**Mean nearest-neighbour distance, shear modulus and elastic constant C44 of crystals that contain selenium: calculated values**

The table lists 16 crystals that contain selenium together with their mean nearest-neighbour distance, shear modulus and elastic constant C44. All values were calculated with SevenNet-l3i5 in SevenNet 0.13.0. We should keep one limit in mind. The calculations say nothing about whether each crystal can be made. Some are purely theoretical.

| crystal | mean nearest-neighbour distance (Å) | shear modulus (GPa) | C44 (GPa) |
|---|---|---|---|
| K5AgSe3 (P-62m) | 3.02 | 5.18 | 2 |
| YSe (rock salt) | 2.89 | 22.96 | 7 |
| Mn2Cd2Te3Se (P3m1) | 2.88 | 10.38 | 7 |
| Mg3ZnSe4 (P4/mmm) | 2.72 | 33.30 | 36 |
| Cd5Te2SeS2 (R3m) | 2.67 | 13.60 | 12 |
| AlInSe3 (R32) | 2.62 | 18.13 | 13 |
| GaHgSbSe (R3m) | 2.60 | 15.31 | 14 |
| MnSe (zinc blende) | 2.57 | 5.41 | 7 |
| MgAl2Se4 (spinel) | 2.57 | 24.71 | 41 |
| ZnCd5Se3S3 (P3m1) | 2.57 | 15.09 | 13 |
| Al2GaInSe6 (R3) | 2.55 | 10.70 | 8 |
| MgZn2CdSe4 (P3m1) | 2.53 | 16.80 | 14 |
| Mg3Cd3SeS5 (P3m1) | 2.52 | 16.43 | 14 |
| Mg2SeS (P3m1) | 2.51 | 17.69 | 16 |
| Al3AgAs2Se2 (P-4m2) | 2.49 | 15.09 | 11 |
| BeSe (zinc blende) | 2.24 | 42.43 | 55 |

A tendency appears when we sort by the shear modulus. As the shear modulus becomes higher, the elastic constant C44 mostly becomes higher. YSe and ZnCd5Se3S3 run against this tendency. Although YSe has the higher shear modulus (22.96 GPa, compared with 15.09 GPa for ZnCd5Se3S3), its elastic constant C44 of 7 GPa is lower than the 13 GPa of ZnCd5Se3S3. For BeSe the shear modulus is 42.43 GPa, the highest value in the table. For K5AgSe3 it is 5.18 GPa, the lowest value.